The table below lists the Young's modulus and bulk modulus of 20 crystals of four elements, all calculated with PBE in Quantum ESPRESSO 7.5. Some of these crystals exist only on paper, and calculations like these do not show which of them can be made.

```
crystal      structure  Young's modulus (GPa)  bulk modulus (GPa)
K4AgAuSb2         C2/m                  21.54                17.2
Cs2Ca2Br5Cl     I4/mmm                  27.90                19.9
Cs2Ca2BrCl5     I4/mmm                  32.52                23.0
RbKLa2Te4         C2/m                  34.94                24.3
MgMnSeS           Pmm2                  44.56                52.3
Zn2Cd2TeSe3       Pmm2                  50.25                47.1
BaSr3Cl4F4        I4mm                  52.85                44.5
K2LiAlF6         Fm-3m                  57.78                47.7
CaAg2IN         P4/mmm                  60.30                61.6
Cd4P6ICl            C2                  60.66                43.0
SrPbS2O6            Pm                  61.43                52.0
Ca2ZrHfS6           R3                  69.71                67.3
BaSrSeO         P4/mmm                  75.43                47.5
AlGa2SbAs2       I-4m2                  88.52                58.3
AlGaSbP           Pmm2                  91.22                59.7
Ti3Pt3SiGe2       P3m1                 164.75               154.7
La2AlGaO6          R-3                 214.53               171.1
LiSiGeN3            Cm                 244.20               139.3
Y2ScInN4          C2/m                 248.22               165.3
YSc2AlN4          Cmmm                 302.55               191.0
```

The Young's modulus ranges from 21.54 GPa for K4AgAuSb2 up to 302.55 GPa for YSc2AlN4. On the whole, the bulk modulus is higher where the Young's modulus is higher, although this is a tendency and not a strict rule.

Cd4P6ICl and MgMnSeS go against the tendency. Although the Young's modulus of Cd4P6ICl is higher (60.66 GPa versus 44.56 GPa), its bulk modulus is lower than that of MgMnSeS (43.0 GPa versus 52.3 GPa). If we take the 4 crystals that contain nitrogen, their Young's modulus averages 213.82 GPa. For the rest of the table the average is 71.79 GPa.